### Crystals that contain zinc: transverse speed of sound, mean nearest-neighbour distance, Young's modulus and longitudinal speed of sound

The table lists transverse speed of sound, mean nearest-neighbour distance, Young's modulus and longitudinal speed of sound for 7 crystals that contain zinc, all calculated with r2SCAN in the unnamed plane-wave code.

```
crystal,structure,transverse speed of sound (km/s),mean nearest-neighbour distance (Å),Young's modulus (GPa),longitudinal speed of sound (km/s)
La4Mg3Zn,Im-3m,2.15,3.39,55,3.720
Mg2ZnCd2HgTe6,C2,1.68,2.75,40,3.360
ZnCdHgTe3,P3m1,1.60,2.74,43,3.175
Zn5HgTe5S,P3m1,1.92,2.59,57,3.658
ZnGeSbP,I2_12_12_1,2.82,2.45,100,4.841
Zn2CdCo6Si3,Cmmm,3.45,2.38,253,6.264
MgZnO2,P4/mmm,4.41,2.12,259,7.727
```

On the whole, the crystals with a higher Young's modulus are those with a smaller mean nearest-neighbour distance, with some exceptions. Against the trend, the mean nearest-neighbour distance of La4Mg3Zn (3.39 Å) is larger than that of Mg2ZnCd2HgTe6 (2.75 Å), even though the Young's modulus of La4Mg3Zn is higher, 55 GPa against 40 GPa.